A table of elastic constant C33, lattice parameter a, formation energy and bulk modulus for crystals of space group P3m1 that contain sulfur

This table collects calculated elastic constant C33, lattice parameter a, formation energy and bulk modulus for 11 crystals of space group P3m1 that contain sulfur, obtained with r2SCAN+D3(BJ) in the unnamed plane-wave code.

```
crystal     C33 (GPa)   a (Å)  formation energy (eV/atom)  bulk modulus (GPa)
SnSeS            28.2  3.7423                       −0.51               33.72
GeSnSe2S2        30.1  3.6256                       −0.35               36.05
PtSnS4           30.4  3.5945                       −0.55               42.95
In4TeSeS2        30.8  4.0251                       −0.63               26.94
GeSeS            31.7  3.5035                       −0.25               39.43
Al4TeSeS2        31.9  3.7382                       −0.78               30.85
Ga4TeSeS2        32.3  3.7562                       −0.64               31.49
In4Se3S          33.7  3.9845                       −0.69               27.79
Al4Se3S          34.0  3.6957                       −0.87               31.82
Ga4Se3S          34.6  3.7109                       −0.71               32.47
Zn2Cd4TeS5      105.8  4.1055                       −0.81               62.49
```

The elastic constant C33 of Zn2Cd4TeS5, 105.8 GPa, is the highest value in the table, and that of SnSeS, 28.2 GPa, is the lowest. As a tendency, the elastic constant C33 decreases as the formation energy increases, so crystals with a higher formation energy mostly show a lower elastic constant C33. An exception is GeSeS, whose formation energy of −0.25 eV/atom is higher than that of SnSeS (−0.51 eV/atom), while its elastic constant C33, 31.7 GPa, is higher than that of SnSeS, 28.2 GPa. The comparison of In4Se3S and Al4TeSeS2 gives one more exception. For In4Se3S, the formation energy is −0.69 eV/atom and the elastic constant C33 is 33.7 GPa, while for Al4TeSeS2 they are −0.78 eV/atom and 31.9 GPa, so here the higher formation energy comes with an elastic constant C33 that is higher. Going down the group in the series Al4TeSeS2 31.9 GPa, Ga4TeSeS2 32.3 GPa, In4TeSeS2 30.8 GPa does not change the elastic constant C33 in a consistent way.